# Table of maximum gap near the Fermi level and maximum atomic spin moment for point defects in crystals that contain tellurium

The table lists maximum gap near the Fermi level and maximum atomic spin moment for 8 point defects in crystals that contain tellurium, all calculated at the PBE+D3(BJ) level with CP2K. Before these calculations, all structures had been relaxed using PBE.

```
crystal     crystal structure                                                                    defect  max. gap near the Fermi level (eV)  max. spin moment of an atom (μB)
ZnCdTeSe                 P3m1                                       Cd-on-Te antisite, cell of 36 atoms                                1.03                              0.00
Ba2TeO                   C2/m  Te vacancy, +0.75% biaxial strain in the (11-20) plane, cell of 35 atoms                                1.01                              0.00
Li3SbTe4                P-43m                                              Li vacancy, cell of 31 atoms                                0.54                              0.19
B2TeS2                 I4_1md                                                Sn-doped, cell of 30 atoms                                0.74                              0.23
Ga2TeSe                     –                                Ga-on-Se antisite, sheet, cell of 36 atoms                                0.72                              0.29
BiTeI                       –                                                             25% Si, sheet                                0.34                              0.41
Li2AlGaTe4                I-4                                              Al vacancy, cell of 31 atoms                                1.04                              0.47
BaTe                rock salt                                          C interstitial, cell of 33 atoms                                1.00                              1.45
```

Plotted against each other, maximum atomic spin moment and maximum gap near the Fermi level show no clear pattern for these crystals. At 1.04 eV, the maximum gap near the Fermi level of the Al vacancy in Li2AlGaTe4 is the largest in the set, while BiTeI with 25% Si sits at the bottom with 0.34 eV.